## Crystals of space group P-3m1 compared by volume per atom and minimum direct gap

The table lists volume per atom and minimum direct gap for 7 crystals of space group P-3m1. All values were calculated with r2SCAN in the unnamed code.

```
crystal     volume per atom (Å³)  minimum direct gap (eV)
LuScAl2O6                 10.810                      4.9
Hf2SnO6                   10.818                      3.7
SrCaO2                    15.300                      3.8
HfTiO4                    26.942                      4.0
Cs2RbGe3I9                41.721                      0.6
Cs2RbSn3I9                48.058                      0.4
Cs2RbPb3I9                50.796                      1.7
```

LuScAl2O6 has the largest minimum direct gap in the table, at 4.9 eV. Cs2RbSn3I9 has the smallest minimum direct gap, at 0.4 eV. As a rule, a larger volume per atom goes with a smaller minimum direct gap. Some crystals may not follow it. Take HfTiO4 and Hf2SnO6. HfTiO4 has the larger volume per atom, 26.942 Å³ against 10.818 Å³. But its minimum direct gap is larger, 4.0 eV against 3.7 eV. The 4 crystals that contain oxygen have a mean minimum direct gap of 4.1 eV. The others average 0.9 eV.